## Films with (11-20) faces that contain nitrogen: calculated electron affinity, mean nearest-neighbour distance, ionisation energy and surface energy

I calculated electron affinity, mean nearest-neighbour distance, ionisation energy and surface energy for 14 films with (11-20) faces that contain nitrogen with PBEsol, using Quantum ESPRESSO. The results are collected in the table below.

```
crystal          crystal structure   film  electron affinity (eV)  mean nearest-neighbour distance (Å)  ionisation energy (eV)  surface energy (J/m²)
In3AsPN(11-20)                P3m1  4.0 Å                    3.84                               2.2971                   5.388                   0.39
B4PN3(11-20)                  P3m1  6.7 Å                    3.86                               1.5578                   4.752                   0.48
Sr2IN(11-20)                  R-3m  7.9 Å                    1.89                               2.6405                   2.900                   0.51
CdGeN2(11-20)                 P3m1  9.8 Å                    4.91                               1.9099                   5.021                   0.63
YAlN2(11-20)                  P3m1  5.2 Å                    2.41                               1.9721                   3.819                   1.20
CaScTlN2(11-20)                R3m  6.8 Å                    2.38                               2.1406                   3.752                   1.35
GaBN2(11-20)                   R3m  4.3 Å                    4.33                               1.5870                   5.035                   1.45
ScGaN2(11-20)                 P3m1  8.4 Å                    2.54                               1.9429                   4.403                   1.46
ZnSiN2(11-20)                 P3m1  4.6 Å                    4.45                               1.7514                   5.620                   1.49
GaIn2N3(11-20)                P3m1  5.1 Å                    4.58                               1.9803                   5.157                   1.50
YAl2InN4(11-20)                R3m  6.3 Å                    3.76                               2.0149                   4.297                   1.71
Hf2AgN3(11-20)                R-3m  6.5 Å                    2.73                               2.0232                   4.427                   1.79
V2SiS2N2(11-20)              P-6m2  6.0 Å                    5.48                               1.9478                   5.531                   1.82
ScGaInN3(11-20)               P3m1  6.3 Å                    4.54                               2.0341                   4.561                   1.87
```

In most cases I see a higher ionisation energy go along with a larger electron affinity. ScGaInN3(11-20) and In3AsPN(11-20) are an exception. ScGaInN3(11-20) has the larger electron affinity (4.54 eV against 3.84 eV). Yet its ionisation energy is lower, at 4.561 eV against 5.388 eV. Of all the crystals, ZnSiN2(11-20) has the highest ionisation energy, at 5.620 eV, and Sr2IN(11-20) has the lowest, at 2.900 eV.